This table gives calculated band gap and mean nearest-neighbour distance for 10 crystals of space group Fdd2. The method is r2SCAN, and the program is VASP 6.6.1.

| crystal | band gap (eV) | mean nearest-neighbour distance (Å) |
|---|---|---|
| TiSiGe | 0.000 | 2.577 |
| As2O3 | 4.002 | 1.783 |
| WSiGe | 0.000 | 2.628 |
| TiP2S6 | 1.668 | 2.062 |
| TaSiGe | 0.000 | 2.560 |
| MoSiGe | 0.000 | 2.571 |
| Au2Se3 | 0.000 | 2.493 |
| TiAlAs | 0.000 | 2.631 |
| Sb2O3 | 3.492 | 1.958 |
| VSiGe | 0.000 | 2.502 |

There is a tendency for the band gap to be smaller in crystals whose mean nearest-neighbour distance is larger. Of all entries, TiAlAs shows the largest mean nearest-neighbour distance and As2O3 the smallest mean nearest-neighbour distance.